Using PBEsol as implemented in GPAW, the formation energies were computed for 14 crystals of three elements. The table summarizes these values. While the other quantities were calculated, the mean atomic mass is obtained simply from the formula.

| crystal | formation energy (eV/atom) | mean atomic mass (u) |
|---|---|---|
| TaAlO4 (C2/c) | -2.9237 | 45 |
| TiMoN (Imma) | -0.9519 | 53 |
| Si8GeSn3 (P31m) | 0.1345 | 54 |
| KZn9Co2 (P6/mmm) | 0.1012 | 62 |
| Si5Sn6C (P3m1) | 0.4826 | 72 |
| In3AsN2 (Imm2) | 0.0440 | 75 |
| Ag3SbS3 (R3c) | -0.1331 | 77 |
| Rb2SnBr6 (Fm-3m) | -1.3772 | 85 |
| In2AuCl3 (P-3m1) | -0.4383 | 89 |
| CdPb5S6 (C2/m) | -0.5431 | 112 |
| InAg2Sn (P2_1/m) | 0.0094 | 112 |
| Pb3SeS2 (P2/m) | -0.5409 | 127 |
| ZnNiW6 (Pm-3) | 0.1617 | 153 |
| In5AgAu6 (P3m1) | -0.0131 | 155 |

Sorting the crystals by formation energy reveals no consistent pattern in their mean atomic mass. The formation energy ranges from -2.9237 eV/atom for TaAlO4 to 0.4826 eV/atom for Si5Sn6C.